# Crystals of space group I4/mmm, with calculated formation energy, maximum zone-centre phonon frequency without LO shift, minimum optical phonon frequency and volume per atom

Calculated data: formation energy, maximum zone-centre phonon frequency without LO shift, minimum optical phonon frequency and volume per atom of 14 crystals of space group I4/mmm. Method: r2SCAN. Program: VASP.

| crystal | formation energy (eV/atom) | max. phonon at Γ, no LO shift (cm⁻¹) | min. optical phonon at Γ (cm⁻¹) | volume per atom (Å³) |
|---|---|---|---|---|
| Sc2BC2 | −0.76 | 1338.8 | 212.44 | 11.9 |
| SrO2 | −2.13 | 931.2 | 113.40 | 14.0 |
| Cd2SiO4 | −1.84 | 799.4 | 104.16 | 10.5 |
| WSi2 | −0.30 | 451.9 | 264.23 | 13.4 |
| LuNi2Si2 | −0.85 | 424.6 | 135.34 | 14.3 |
| ThFe2Si2 | −0.53 | 424.4 | 130.88 | 15.6 |
| BaFe2As2 | −0.45 | 319.4 | 91.99 | 19.5 |
| BaCu2S2 | −1.12 | 297.1 | 77.60 | 19.1 |
| Sr4Bi2O | −1.73 | 283.8 | −42.36 | 31.7 |
| K6SeS2 | −1.27 | 207.6 | 57.60 | 35.2 |
| InNiSn | −0.12 | 187.9 | 67.78 | 19.4 |
| YbPd2Pb2 | −0.46 | 164.2 | −60.34 | 24.8 |
| Hf2Cu | −0.16 | 162.9 | 126.73 | 18.4 |
| Ag2Se | −0.09 | 71.8 | 65.67 | 21.8 |

There is a tendency here. Crystals with a larger volume per atom usually have a lower maximum zone-centre phonon frequency without LO shift. Compare Sr4Bi2O with Hf2Cu. Sr4Bi2O has the larger volume per atom (31.7 Å³ against 18.4 Å³), but its maximum zone-centre phonon frequency without LO shift is higher (283.8 cm⁻¹ against 162.9 cm⁻¹). For maximum zone-centre phonon frequency without LO shift, the top value is 1338.8 cm⁻¹, for Sc2BC2. The bottom value is 71.8 cm⁻¹, for Ag2Se. The phonon frequencies are listed below. A negative entry marks an imaginary frequency, which shows that this form of the structure is not stable.